### Calculated values of mean nearest-neighbour distance and surface energy for films that contain nitrogen

Using MACE 0.3.16, MACE-MPA-0 calculations were carried out for 12 films that contain nitrogen. The table holds their calculated mean nearest-neighbour distance and surface energy.

| crystal | crystal structure | film | mean nearest-neighbour distance (Å) | surface energy (J/m²) |
|---|---|---|---|---|
| Ge2N2O(110) | Cmc2_1 | 14.8 Å | 1.80 | 1.22 |
| GaN(10-10) | wurtzite | 8.3 Å | 1.89 | 1.49 |
| WN(10-10) | wurtzite | 9.9 Å | 2.01 | 1.82 |
| Ga3AsN2(100) | Imm2 | 5.1 Å | 2.01 | 0.63 |
| VMoN2(11-20) | P6_3/mmc | 6.9 Å | 2.02 | 1.90 |
| TiMoN2(11-20) | P-6m2 | 5.2 Å | 2.02 | 1.17 |
| Ta2NbCN2(010) | Amm2 | 13.8 Å | 2.08 | 2.52 |
| TaNbCN(11-20) | P3m1 | 6.0 Å | 2.11 | 2.35 |
| Sc3InN4(010) | C2/m | 4.8 Å | 2.14 | 2.33 |
| Y2Sc3N5(010) | Immm | 4.7 Å | 2.15 | 0.94 |
| Sc3In2N5(010) | Immm | 4.6 Å | 2.23 | 1.08 |
| Ca3AsN(001) | Pnma | 10.0 Å | 2.48 | 0.77 |

Across the entries, the surface energy and the mean nearest-neighbour distance varied without a clear pattern between them. Of all entries, Ca3AsN(001) gave the largest mean nearest-neighbour distance (2.48 Å) and Ge2N2O(110) the smallest (1.80 Å).